Mean nearest-neighbour distance and minimum direct gap in crystals that contain titanium

I calculated the mean nearest-neighbour distance and minimum direct gap of 6 crystals that contain titanium with HISS in the unnamed code, and the table below lists the results. The column with mean atomic mass is taken from the formula, not from any calculation.

```
crystal	mean nearest-neighbour distance (Å)	mean atomic mass (u)	minimum direct gap (eV)
TiSiC2 (P-4m2)	1.9306	25	2.252
BaTiO3 (P4mm)	2.0656	47	4.586
BaTiO3 (R3m)	2.0355	47	5.150
BaTiO3 (cubic perovskite)	2.1456	47	4.039
BaTiS3 (P4mm)	2.5081	56	1.632
Ba2HfTiO6 (P4/mmm)	2.1608	60	4.204
```

The largest mean nearest-neighbour distance here belongs to BaTiS3, at 2.5081 Å. At the other end is TiSiC2, with 1.9306 Å. Where the mean atomic mass is higher, the mean nearest-neighbour distance tends to be larger too, with some exceptions. Ba2HfTiO6 does not fit this: its mean atomic mass is higher than that of BaTiS3 (60 u against 56 u), yet its mean nearest-neighbour distance is smaller (2.1608 Å against 2.5081 Å).